## Calculated density, volume per atom and formation energy of crystals that contain tin

This table collects PBE+D3(BJ) results for the density, volume per atom and formation energy of 15 crystals that contain tin. I performed the calculations with VASP. I list the mean atomic mass for reference. It follows from the chemical formula rather than from the calculations.

| crystal | structure | density (g/cm³) | mean atomic mass (u) | volume per atom (Å³) | formation energy (eV/atom) |
|---|---|---|---|---|---|
| HfSn3S8 | Cm | 4.864 | 65.9 | 22.51 | -0.788 |
| Sn2SeS3 | R-3m | 4.777 | 68.8 | 23.90 | -0.496 |
| CuAu3Sn4 | P2/m | 10.806 | 141.2 | 21.69 | -0.158 |
| MgCdGeSnO6 | R3 | 6.283 | 42.4 | 11.21 | -1.816 |
| TaW2SnSe8 | Pmm2 | 8.260 | 108.3 | 21.76 | -0.391 |
| ReWSn2S8 | P3m1 | 6.100 | 72.0 | 19.60 | -0.368 |
| GeSnSe2S2 | Pm | 5.108 | 68.9 | 22.40 | -0.312 |
| Sn3PbO4 | Amm2 | 7.188 | 78.4 | 18.11 | -1.326 |
| HfSn3Se8 | Cm | 6.347 | 97.2 | 25.43 | -0.580 |
| HfTaSn2S8 | P2/m | 5.406 | 71.1 | 21.84 | -0.922 |
| TiSn3S8 | Pm | 4.219 | 55.0 | 21.66 | -0.701 |
| Mo3SnTe8 | Pm | 7.796 | 118.9 | 25.33 | -0.127 |
| TiSnSeS3 | Pm | 4.454 | 57.0 | 21.23 | -0.834 |
| NaSn2 | Fd-3m | 5.019 | 86.8 | 28.72 | -0.004 |
| CdSn3O4 | Pmm2 | 6.454 | 66.6 | 17.13 | -1.210 |

- I observe a tendency for the formation energy to increase along with the volume per atom, with some exceptions.
- An exception: HfSn3S8 has a larger volume per atom than ReWSn2S8 (22.51 Å³ against 19.60 Å³), yet its formation energy of -0.788 eV/atom is lower than the -0.368 eV/atom of ReWSn2S8.
- HfSn3Se8 and CuAu3Sn4 form a further counterexample. Here HfSn3Se8 has the larger volume per atom, 25.43 Å³ compared with 21.69 Å³ for CuAu3Sn4, whereas its formation energy, -0.580 eV/atom, is lower than the -0.158 eV/atom found for CuAu3Sn4.
- I find the highest formation energy for NaSn2 and the lowest for MgCdGeSnO6, at -0.004 eV/atom and -1.816 eV/atom respectively.